## Table of minimum direct gap and ionisation energy for films that contain silicon

The table lists the minimum direct gap and ionisation energy of 17 films that contain silicon. All values were calculated with HSE06 in VASP 6.6.1. All crystal structures came from an earlier relaxation with PBEsol.

| crystal | crystal structure | film | minimum direct gap (eV) | ionisation energy (eV) |
|---|---|---|---|---|
| Si2Ge3Sn(100) | I-4m2 | 6.1 Å, H-capped | 1.748 | 4.87 |
| SiGe3Sn2(010) | Cm | 8.4 Å, H-capped | 1.849 | 4.91 |
| LaTaSi2O8(100) | I-4m2 | 6.9 Å | 4.824 | 8.34 |
| Si3GeSn2(100) | Imm2 | 4.1 Å, H-capped | 2.181 | 5.28 |
| SiGe(110) | zinc blende | 7.9 Å, H-capped | 1.900 | 4.99 |
| SiGe3(11-20) | P3m1 | 11.8 Å, H-capped | 1.797 | 4.79 |
| SiGe2Cl(001) | – | 10 Å, H-capped, Cl at the surface | 1.472 | 6.27 |
| Si4GeSn(010) | Cm | 8.0 Å, H-capped | 1.913 | 5.12 |
| Si5Ge(100) | Imm2 | 5.8 Å, H-capped | 2.224 | 5.27 |
| SiGeN2O(001) | P2_1 | 9.6 Å | 4.427 | 7.40 |
| SiO2(001) | P4_12_12 | 8.8 Å | 5.421 | 9.30 |
| TiSiC2(11-20) | P3m1 | 4.9 Å | 1.315 | 4.63 |
| SiGe3Cl(010) | – | 13 Å, H-capped, Cl at the surface | 0.966 | 6.23 |
| TiSiN2O(010) | Cc | 5.8 Å | 3.146 | 6.07 |
| SiGe5C6(10-10) | P31m | 14.3 Å | 1.218 | 4.83 |
| SnSiO4(010) | Cmmm | 6.4 Å | 3.311 | 8.72 |
| SiC(110) | zinc blende | 7.7 Å, H-capped | 3.156 | 5.77 |

The minimum direct gap was largest for SiO2(001) and smallest for SiGe3Cl(010), with values of 5.421 eV and 0.966 eV. A higher ionisation energy tended to go with a larger minimum direct gap in this table. An example that did not follow was SiGe3Cl(010) against SiGe3Sn2(010). The ionisation energy was 6.23 eV for SiGe3Cl(010) and 4.91 eV for SiGe3Sn2(010), yet the minimum direct gap of SiGe3Cl(010) (0.966 eV) was smaller than that of SiGe3Sn2(010) (1.849 eV). Another exception was found for SiGe2Cl(001), which had a higher ionisation energy than Si4GeSn(010) (6.27 eV and 5.12 eV) but a minimum direct gap that was smaller (1.472 eV and 1.913 eV). Averaged over the 5 crystals that contain oxygen, the minimum direct gap was 4.226 eV. For the remaining crystals the mean was 1.812 eV.